Each of the 14 point defects in crystals that contain tungsten in the table was calculated with HSE06 in the unnamed plane-wave code, and the columns give the distance to the site's neighbours, substitution energy and density of states near the Fermi level that came out.

| crystal | crystal structure | defect | mean distance to neighbours (Å) | substitution energy (eV) | DOS within 0.4 eV of the Fermi level (states/eV per atom) |
|---|---|---|---|---|---|
| Ta15W | Pm-3m | Nb-doped, cell of 32 atoms | 2.8865 | 0.041 | 1.042 |
| Nb4WMo3 | P4/mmm | Ta-doped, cell of 32 atoms | 2.8123 | 0.322 | 0.633 |
| Rh3W | P6_3/mmc | Mo-doped, cell of 24 atoms | 2.6925 | 0.190 | 0.551 |
| W2C | P-31m | Cr-doped, cell of 27 atoms | 1.9937 | 1.162 | 0.446 |
| Ir3W | P6_3/mmc | Cu-doped, cell of 24 atoms | 2.7143 | 1.248 | 0.423 |
| W2B | I4/mcm | Re-doped, cell of 24 atoms | 2.7458 | 0.023 | 0.413 |
| Al2WMo5 | P-4m2 | Mn-doped, cell of 32 atoms | 2.8307 | 2.412 | 0.388 |
| W | bcc | Na-doped, cell of 32 atoms | 2.7791 | 4.346 | 0.323 |
| WN | WC type | Sr-doped, cell of 36 atoms | 2.3815 | -0.899 | 0.283 |
| WSi2 | I4/mmm | Au-doped, cell of 27 atoms | 2.6633 | 3.293 | 0.251 |
| NbWSi2C4 | P3m1 | B-doped, cell of 32 atoms | 2.0934 | 0.548 | 0.243 |
| Nb2WSi3C6 | P3m1 | Sn-doped, cell of 48 atoms | 2.3268 | 6.581 | 0.217 |
| WB2 | P6_3/mmc | Ta-doped, cell of 48 atoms | 2.3501 | -1.266 | 0.215 |
| Rh2WO6 | P4_2/mnm | Cr-doped, cell of 36 atoms | 1.9364 | 2.765 | 0.034 |

Sorted from the largest distance to the site's neighbours to the smallest distance to the site's neighbours, the list starts with Nb-doped Ta15W at 2.8865 Å and ends with Cr-doped Rh2WO6 at 1.9364 Å. A larger distance to the site's neighbours is usually found in the crystals with a higher density of states near the Fermi level, although not in every case. An example that breaks the trend is Cr-doped W2C, which has a higher density of states near the Fermi level than Au-doped WSi2 (0.446 states/eV per atom and 0.251 states/eV per atom) but a distance to the site's neighbours that is smaller (1.9937 Å and 2.6633 Å). The 3 crystals that contain carbon have a mean distance to the site's neighbours of 2.1380 Å, the others one of 2.6175 Å. The defects are neutral, and their energies refer to atoms exchanged with the pure elements.